The table below lists the Poisson's ratio, Young's modulus and volume per atom of 7 crystals that contain gallium, all calculated with HSE06 in VASP.

```
crystal     structure  Poisson's ratio  Young's modulus (GPa)  volume per atom (Å³)
Mg2Al3GaO8       R-3m            0.282                  261.0                 9.660
GaCuSe2         I-42d            0.295                   80.5                22.170
Mg2AlGa3O8       R-3m            0.295                  235.3                10.144
GaBiSO6          P312            0.305                  201.9                11.185
Ga2CuAgSe4        I-4            0.320                   65.0                23.557
GaAgSe2         I-42d            0.341                   52.5                25.078
AgGaS2           P3m1            0.389                   52.3                18.939
```

The volume per atom ranges from 9.660 Å³ for Mg2Al3GaO8 up to 25.078 Å³ for GaAgSe2. Broadly, the crystals with a higher Young's modulus are the ones with a smaller volume per atom, though there are exceptions. Ga2CuAgSe4 and AgGaS2 go against it. The Young's modulus of Ga2CuAgSe4 is higher than that of AgGaS2 (65.0 GPa and 52.3 GPa), but the volume per atom of Ga2CuAgSe4 is larger: 23.557 Å³ compared with 18.939 Å³. Averaged over the 3 crystals that contain oxygen, the volume per atom is 10.330 Å³, compared with 22.436 Å³ for the others.

These results don't settle whether all of the crystals can be made. Some are known only from calculations.